For 6 films with (110) faces, the electron affinity and band gap come from calculations with PBE+D3(BJ) in VASP. The table collects them. All structures come from an earlier relaxation with r2SCAN.

```
crystal        crystal structure    film  electron affinity (eV)  band gap (eV)
CuPN2(110)                 I-42d   4.6 Å                    4.07            1.4
H4BrN(110)                 P-43m  11.2 Å                    1.83            3.7
NaLiSiH6(110)              F-43m  10.0 Å                    2.91            1.9
Li2SiO3(110)              Cmc2_1  13.7 Å                    2.34            4.4
Sr2SeS(110)               P4/mmm   6.2 Å                    1.92            2.6
AlP(110)             zinc blende  13.5 Å                    4.57            1.1
```

The largest electron affinity belongs to AlP(110), at 4.57 eV. The smallest belongs to H4BrN(110), at 1.83 eV. As a tendency, the band gap is smaller in crystals whose electron affinity is larger. An exception to the trend: Li2SiO3(110) has a larger electron affinity than H4BrN(110) (2.34 eV against 1.83 eV), but a larger band gap (4.4 eV against 3.7 eV).